Results for crystals that contain zinc: mean nearest-neighbour distance and formation energy

The table lists the mean nearest-neighbour distance and formation energy of 11 crystals that contain zinc, as calculated at the MACE-MPA-0 level with MACE.

| crystal | mean nearest-neighbour distance (Å) | formation energy (eV/atom) |
|---|---|---|
| MgZnAl3GaO8 (R3m) | 1.947 | -2.7385 |
| CaZn3O4 (Amm2) | 2.029 | -1.8644 |
| Zn4SnO5 (R3m) | 2.033 | -1.4395 |
| ZnCdO2 (P3m1) | 2.048 | -1.3140 |
| Mg3ZnS4 (P3m1) | 2.424 | -1.2615 |
| ZnGeSe3 (R-3) | 2.454 | -0.2565 |
| ZnCdSeS (R3m) | 2.488 | -0.6940 |
| Zn2GaCuTe4 (I-42m) | 2.639 | -0.4018 |
| Zn2SnTe2Se (Cm) | 2.657 | -0.3839 |
| Mg3Zn2CdTe6 (P31m) | 2.753 | -0.6943 |
| Mg2ZnPbTe4 (R3m) | 2.821 | -0.6049 |

A tendency is observed for the mean nearest-neighbour distance to be larger where the formation energy is higher. ZnGeSe3 goes against this: its formation energy is higher than that of Mg3Zn2CdTe6 (-0.2565 eV/atom against -0.6943 eV/atom), yet its mean nearest-neighbour distance is smaller (2.454 Å against 2.753 Å). An exception is likewise recorded for Zn2SnTe2Se relative to Mg2ZnPbTe4. The higher formation energy belongs to Zn2SnTe2Se, at -0.3839 eV/atom against -0.6049 eV/atom, yet a mean nearest-neighbour distance of 2.657 Å is obtained for Zn2SnTe2Se, which is smaller than the 2.821 Å of Mg2ZnPbTe4.